### Computed Fermi velocity and density of states near the Fermi level for crystals that contain silver

The table lists the Fermi velocity and density of states near the Fermi level of 9 crystals that contain silver, calculated with LDA in CP2K 2026.2. Before these calculations, all structures were relaxed with r2SCAN. The mean atomic mass is not a result of the calculations. It follows from the formula.

| crystal | mean Fermi velocity (×10⁵ m/s) | mean atomic mass (u) | DOS within 0.2 eV of the Fermi level (states/eV per atom) |
|---|---|---|---|
| ZrAg (P4/nmm) | 4.9 | 99.5 | 0.57 |
| Zr3Ag (I4/mmm) | 2.9 | 95.4 | 1.17 |
| MgAg3 (Cu3Au type) | 12.3 | 87.0 | 0.28 |
| Cu2Ag (P-3m1) | 11.2 | 78.3 | 0.29 |
| GaCu2Ag (P4/mmm) | 10.6 | 76.2 | 0.27 |
| CaAg (Cmcm) | 5.4 | 74.0 | 0.58 |
| TiAlAg2 (P4/mmm) | 4.5 | 72.6 | 0.76 |
| AlCuAg (Imm2) | 11.0 | 66.1 | 0.22 |
| Al2CoAg (Heusler) | 5.2 | 55.2 | 0.58 |

Of all entries, the density of states near the Fermi level is highest for Zr3Ag, at 1.17 states/eV per atom, and lowest for AlCuAg, at 0.22 states/eV per atom. Across the table, the Fermi velocity largely falls as the density of states near the Fermi level rises.

MgAg3 has a higher density of states near the Fermi level than AlCuAg, 0.28 states/eV per atom against 0.22 states/eV per atom, but a higher Fermi velocity, 12.3 ×10⁵ m/s against 11.0 ×10⁵ m/s. This runs against the trend. Splitting the table into the 3 crystals that contain copper and the rest gives mean densities of states near the Fermi level of 0.26 states/eV per atom and 0.66 states/eV per atom.